Runs in VASP 6.6.1 with PBEsol gave the mean nearest-neighbour distance and maximum atomic spin moment of the 8 crystals of space group Pmn2_1 listed in the table.

| crystal | mean nearest-neighbour distance (Å) | max. spin moment of an atom (μB) |
|---|---|---|
| Mn2GaB | 2.1077 | 2.197 |
| Fe3CoB4 | 1.9508 | 1.245 |
| Fe3NiB4 | 1.9466 | 1.142 |
| MnCu2SiS4 | 2.2006 | 4.103 |
| LaTi2AlO6 | 1.9233 | 0.771 |
| MnCoB2 | 1.9587 | 1.653 |
| FeCoNiCu | 2.4482 | 2.498 |
| GaFe2Sb | 2.4646 | 2.014 |

GaFe2Sb came out with the largest mean nearest-neighbour distance (2.4646 Å), while LaTi2AlO6 had the smallest mean nearest-neighbour distance (1.9233 Å). Crystals with a larger maximum atomic spin moment mostly had a larger mean nearest-neighbour distance as well. MnCu2SiS4 and GaFe2Sb were one exception. Although MnCu2SiS4 had the larger maximum atomic spin moment (4.103 μB, against 2.014 μB for GaFe2Sb), its mean nearest-neighbour distance of 2.2006 Å was smaller than the 2.4646 Å of GaFe2Sb.